# Poisson's ratio, Fermi velocity and bulk modulus of crystals that contain iridium

Listed here are 13 crystals that contain iridium with their Poisson's ratio, Fermi velocity and bulk modulus, as calculated with r2SCAN in VASP.

| crystal | structure | Poisson's ratio | mean Fermi velocity (×10⁵ m/s) | bulk modulus (GPa) |
|---|---|---|---|---|
| ThIr | Cmcm | 0.423 | 6.5 | 140.80 |
| Al2Ir | antifluorite | 0.364 | 8.9 | 153.49 |
| HfIr | P4/mmm | 0.355 | 5.2 | 224.47 |
| Ir2P | antifluorite | 0.346 | 11.0 | 303.13 |
| PtIrSi | half-Heusler | 0.330 | 11.2 | 259.87 |
| AlNiCuIr | Pmmm | 0.324 | 3.9 | 220.89 |
| VIr | P4/mmm | 0.314 | 4.5 | 297.97 |
| ScIr3 | Cu3Au type | 0.298 | 4.0 | 265.27 |
| NiIr | P4/mmm | 0.296 | 4.3 | 299.41 |
| HfIr3 | Cu3Au type | 0.265 | 5.1 | 304.48 |
| ZrIr3 | Cu3Au type | 0.262 | 5.3 | 290.89 |
| TaIr3 | Cu3Au type | 0.237 | 6.5 | 351.71 |
| NbIr3 | Cu3Au type | 0.236 | 6.5 | 340.45 |

- No crystal here exceeds the Poisson's ratio of ThIr, which is 0.423, and none falls below that of NbIr3, which is 0.236.
- I see a general tendency for the bulk modulus to be lower in crystals whose Poisson's ratio is higher.
- The tendency does not hold for Ir2P and ScIr3: with 0.346 the Poisson's ratio of Ir2P is higher than the 0.298 of ScIr3, while the bulk modulus of Ir2P, 303.13 GPa, is higher than that of ScIr3, 265.27 GPa.
- Likewise, NiIr runs against the tendency when set beside ZrIr3: its Poisson's ratio is higher (0.296 against 0.262), while its bulk modulus is higher (299.41 GPa against 290.89 GPa).